### Progress table: distance to the site's neighbours, change in volume per atom and substitution energy of silver-doped crystals

So far I have finished 12 silver-doped crystals. The table shows their distance to the site's neighbours, change in volume per atom and substitution energy, all calculated with SevenNet-l3i5 in SevenNet.

```
crystal    crystal structure                      defect  mean distance to neighbours (Å)  change in volume (%)  substitution energy (eV)
Mg                       hcp  Ag-doped, cell of 36 atoms                           3.1157                -1.277                    -0.353
Ba2MgGa7               P-4m2  Ag-doped, cell of 40 atoms                           2.6958                -0.301                     0.109
Al4CuPt               P4/mmm  Ag-doped, cell of 24 atoms                           2.6870                 1.584                     0.276
AlCuIr                  Pmmm  Ag-doped, cell of 24 atoms                           2.8914                 1.912                     0.329
NiCu                  P4/mmm  Ag-doped, cell of 32 atoms                           2.6084                 2.177                     0.347
PdSe2                   Pa-3  Ag-doped, cell of 24 atoms                           2.7947                 2.089                     0.535
ZnCdTe2                  R3m  Ag-doped, cell of 28 atoms                           2.8363                 1.044                     0.724
CdS                 wurtzite  Ag-doped, cell of 36 atoms                           2.5675                -0.049                     1.430
MgB2                  P6/mmm  Ag-doped, cell of 72 atoms                           2.5427                 0.524                     1.840
LiCl               rock salt  Ag-doped, cell of 54 atoms                           2.7021                 1.334                     3.021
Mg3Zn5O8                P3m1  Ag-doped, cell of 48 atoms                           2.3026                 1.348                     3.589
NaLiAl2O4               C2/m  Ag-doped, cell of 32 atoms                           2.3702                 2.640                     3.622
```

As far as I can see, the distance to the site's neighbours tends to run against the substitution energy: where the substitution energy is higher, the distance to the site's neighbours is usually smaller. The trend fails for Ag-doped ZnCdTe2 and Ag-doped Al4CuPt. Ag-doped ZnCdTe2 leads in substitution energy, 0.724 eV to 0.276 eV, and yet its distance to the site's neighbours of 2.8363 Å is larger than the 2.6870 Å of Ag-doped Al4CuPt. Averaged over the 3 crystals that contain copper, the substitution energy is 0.317 eV. For the rest it is 1.613 eV. For the defects, which are neutral, I give energies for atoms exchanged with the pure elements.